Table of lattice parameter c, volume per atom and refractive index for crystals of space group Pnnm

For each of 6 crystals of space group Pnnm the table gives lattice parameter c, volume per atom and refractive index from r2SCAN+D4 calculations run in the unnamed code.

| crystal | c (Å) | volume per atom (Å³) | long-wavelength refractive index |
|---|---|---|---|
| CaF2 | 3.56 | 15.74 | 1.42 |
| GaS | 3.64 | 22.11 | 2.54 |
| AlSe | 3.81 | 26.25 | 2.46 |
| InSe | 4.13 | 26.77 | 3.20 |
| CaCl2 | 4.14 | 27.62 | 1.64 |
| CaBr2 | 4.31 | 32.45 | 1.75 |

The table shows no clear relation between refractive index and lattice parameter c. The refractive index is highest for InSe (3.20) and lowest for CaF2 (1.42).